Using VASP with PBE+U, we computed the formation energy, band gap on the k-point mesh and net spin moment per atom for a set of 6 crystals of space group Pm that contain oxygen, listed in the table that follows. Zero stands for any gap under 0.1 eV. The mean atomic mass listed for each crystal is fixed by its formula and is not an outcome of the calculations.

```
crystal,formation energy (eV/atom),gap on the k-point mesh (eV),net moment per atom (μB),mean atomic mass (u)
V3MnAg2O10,-1.83,0.00,0.25,36.47
Li2V3MnO10,-2.22,0.62,0.25,23.85
Na3LiMn8O16,-1.99,0.48,1.00,27.55
Li2NiAgO3,-1.23,0.00,0.21,32.63
GdY3Fe4O12,-2.88,2.89,0.35,41.97
Li3V6O16,-2.38,0.00,0.04,23.30
```

Crystals with a larger net spin moment per atom mostly have a larger band gap on the k-point mesh as well, though the trend is not strict. An exception to this trend shows up with Na3LiMn8O16 and Li2V3MnO10. Although Na3LiMn8O16 has the larger net spin moment per atom of the two (1.00 μB against 0.25 μB), its band gap on the k-point mesh is smaller, at 0.48 eV against 0.62 eV.